Calculated density of states near the Fermi level, mean nearest-neighbour distance, density and Fermi velocity for crystals of space group Cmcm

This table holds calculated density of states near the Fermi level, mean nearest-neighbour distance, density and Fermi velocity for 17 crystals of space group Cmcm. The method is PBE, and the program is VASP.

| crystal | DOS within 0.2 eV of the Fermi level (states/eV per atom) | mean nearest-neighbour distance (Å) | density (g/cm³) | mean Fermi velocity (×10⁵ m/s) |
|---|---|---|---|---|
| Ag | 0.248 | 2.833 | 9.555 | 12.9 |
| Cu | 0.281 | 2.480 | 8.374 | 10.0 |
| ZrSi | 0.283 | 2.600 | 5.591 | 4.8 |
| SrPd | 0.293 | 3.006 | 5.788 | 3.5 |
| AlSb | 0.396 | 2.811 | 5.134 | 7.8 |
| WB | 0.408 | 2.101 | 15.378 | 6.6 |
| BaPb | 0.422 | 3.438 | 6.745 | 3.8 |
| SrPb | 0.451 | 3.326 | 6.541 | 4.9 |
| CaSi | 0.452 | 2.768 | 2.377 | 3.7 |
| MoB | 0.462 | 2.087 | 8.513 | 5.7 |
| ScGe | 0.518 | 2.705 | 5.048 | 4.4 |
| ScSi | 0.532 | 2.606 | 3.337 | 4.2 |
| HfNi | 0.675 | 2.641 | 12.102 | 3.3 |
| CrB | 0.691 | 1.966 | 6.248 | 3.3 |
| GdNi | 0.797 | 2.741 | 8.684 | 3.7 |
| SrBi | 0.800 | 3.458 | 6.512 | 4.0 |
| ZrCu | 1.010 | 2.657 | 7.276 | 2.3 |

Crystals with a higher density of states near the Fermi level mostly have a lower Fermi velocity. SrPd and MoB are one counterexample. The density of states near the Fermi level of MoB (0.462 states/eV per atom) is higher than that of SrPd (0.293 states/eV per atom), but the Fermi velocity of MoB (5.7 ×10⁵ m/s) is higher than that of SrPd (3.5 ×10⁵ m/s). The same thing happens with WB and ZrSi. The density of states near the Fermi level of WB is higher (0.408 states/eV per atom against 0.283 states/eV per atom), but its Fermi velocity, 6.6 ×10⁵ m/s, is higher than that of ZrSi, which is 4.8 ×10⁵ m/s. The density of states near the Fermi level of Cu is 0.281 states/eV per atom, that of ZrSi 0.283 states/eV per atom, close to each other. Yet the Fermi velocity is 10.0 ×10⁵ m/s for Cu and 4.8 ×10⁵ m/s for ZrSi.